**The band gaps of crystals that contain germanium**

Below you will find 10 crystals that contain germanium. Their band gaps were calculated with r2SCAN, and the unnamed code was the program used. As a preparation step, all crystal structures were relaxed with PBEsol. Keep in mind that the mean atomic mass needs no calculation of this kind, since the formula already fixes it.

| crystal | structure | band gap (eV) | mean atomic mass (u) |
|---|---|---|---|
| Si2Ge | Imma | 0.661 | 42.93 |
| SiGe | C2/c | 0.726 | 50.36 |
| Ge3Sn | P3m1 | 0.000 | 84.15 |
| Zn2GeO3 | Imm2 | 1.109 | 41.90 |
| SiGe2SnO8 | P1 | 3.972 | 35.00 |
| LuPdGe | P6_3mc | 0.000 | 118.01 |
| SiGe2Pb | P3m1 | 0.000 | 95.14 |
| Pt2SiGe | Pm | 0.000 | 122.72 |
| ScGeSbTe4 | I-4m2 | 0.000 | 107.11 |
| HfGeO4 | I4_1/a | 4.928 | 52.52 |

As a general pattern, the band gap tends to be smaller where the mean atomic mass is higher. Some crystals may not follow it. Not every pair follows it. Compare HfGeO4 and Si2Ge: the mean atomic mass of HfGeO4 is 52.52 u, that of Si2Ge is 42.93 u, but for the band gap we find 4.928 eV for HfGeO4 and 0.661 eV for Si2Ge, so the band gap of HfGeO4 is larger. On average, the band gap is 3.336 eV for the 3 crystals that contain oxygen and 0.198 eV for the remaining ones.